# Minimum optical phonon frequency, elastic constant C44, minimum direct gap and static permittivity of crystals of space group P-43m

Here we have 9 crystals of space group P-43m, and the table gives their minimum optical phonon frequency, elastic constant C44, minimum direct gap and static permittivity as we calculate them with PBE in the unnamed code.

```
crystal	min. optical phonon at Γ (cm⁻¹)	C44 (GPa)	minimum direct gap (eV)	static relative permittivity
Al3BN4	332.8	196.3	3.37	10.2
Na3CuI4	27.6	4.0	2.14	5.0
Mg3ZnSe4	74.7	25.4	2.08	8.1
Y3ZnTlP4	50.9	6.8	1.83	12.2
Na3CuCl4	57.1	6.2	1.81	4.6
Na3CuBr4	37.5	5.0	1.73	4.8
NbAg3Se4	41.0	7.6	1.72	6.0
SiSn3C4	138.3	129.6	1.67	13.6
Al3BP4	156.7	73.1	1.32	11.1
```

Of all these crystals, Na3CuI4 shows the lowest elastic constant C44 at 4.0 GPa, while Al3BN4 reaches 196.3 GPa, the highest elastic constant C44 here. The table shows a clear tendency. Crystals whose minimum optical phonon frequency is higher mostly have an elastic constant C44 that is higher too. One exception shows up with Na3CuCl4 and NbAg3Se4: Na3CuCl4 has the higher minimum optical phonon frequency (57.1 cm⁻¹ against 41.0 cm⁻¹), and still its elastic constant C44 is lower, 6.2 GPa against 7.6 GPa. In the series Na3CuCl4 6.2 GPa, Na3CuBr4 5.0 GPa, Na3CuI4 4.0 GPa, one element moves down its group, and the elastic constant C44 drops at every step.